### Crystals with the zinc-blende structure that contain nitrogen: density, lattice parameter a and formation energy

This table holds density, lattice parameter a and formation energy for 10 crystals with the zinc-blende structure that contain nitrogen, each obtained from PET-OMAD-S calculations run in UPET.

```
crystal  density (g/cm³)  a (Å)  formation energy (eV/atom)
HfN               11.120   4.86                      -1.602
TiN                4.366   4.55                      -1.583
AlN                3.242   4.38                      -1.472
BN                 3.520   3.60                      -1.389
VN                 5.136   4.38                      -1.003
NbN                6.756   4.72                      -0.864
GaN                6.107   4.50                      -0.606
MoN                7.499   4.60                      -0.218
InN                6.884   4.99                      -0.007
WN                13.297   4.62                       0.060
```

The lattice parameter a and the density tend to increase together across the table. Compare InN with WN: lattice parameter a 4.99 Å and 4.62 Å, density 6.884 g/cm³ and 13.297 g/cm³. Here the larger lattice parameter a comes with the lower density.

MoN: lattice parameter a 4.60 Å, density 7.499 g/cm³. WN: lattice parameter a 4.62 Å, density 13.297 g/cm³. Close in lattice parameter a, far apart in density. The density is highest for WN at 13.297 g/cm³ and lowest for AlN at 3.242 g/cm³. Density down the group, one element varied: BN 3.520 g/cm³, AlN 3.242 g/cm³, GaN 6.107 g/cm³, InN 6.884 g/cm³. The steps differ in sign.